Listed below are 10 crystals that contain scandium together with their band gap and mean nearest-neighbour distance, each obtained from a PBEsol calculation in VASP 6.6.1.

```
crystal	structure	band gap (eV)	mean nearest-neighbour distance (Å)
SrSc2ZrO6	P2_1/c	3.03	2.015
ScInO3	R-3c	1.89	2.055
Sc2Al3InCd3O12	Cm	1.84	1.978
LuScB2S6	R-3	1.56	1.974
ScCuW2O8	C2/c	0.84	1.895
YSc2InN4	I-4m2	0.67	2.241
La2ScAlSe6	P4/mmm	0.41	2.651
ScPb2PTe6	Fm-3m	0.00	2.855
Li2Sc	I4/mmm	0.00	2.863
Sc3TiN4	Pm-3m	0.00	2.199
```

As a rule, though not without exceptions, the crystals with a larger band gap are those with a smaller mean nearest-neighbour distance. An exception is SrSc2ZrO6 compared with ScCuW2O8: although the band gap of SrSc2ZrO6 is larger (3.03 eV against 0.84 eV), its mean nearest-neighbour distance is larger (2.015 Å against 1.895 Å). In the same way, although the band gap of ScInO3 (1.89 eV) is larger than that of LuScB2S6 (1.56 eV), the mean nearest-neighbour distance of ScInO3 (2.055 Å) is larger than that of LuScB2S6 (1.974 Å). The largest mean nearest-neighbour distance in the table belongs to Li2Sc (2.863 Å). The smallest mean nearest-neighbour distance belongs to ScCuW2O8 (1.895 Å).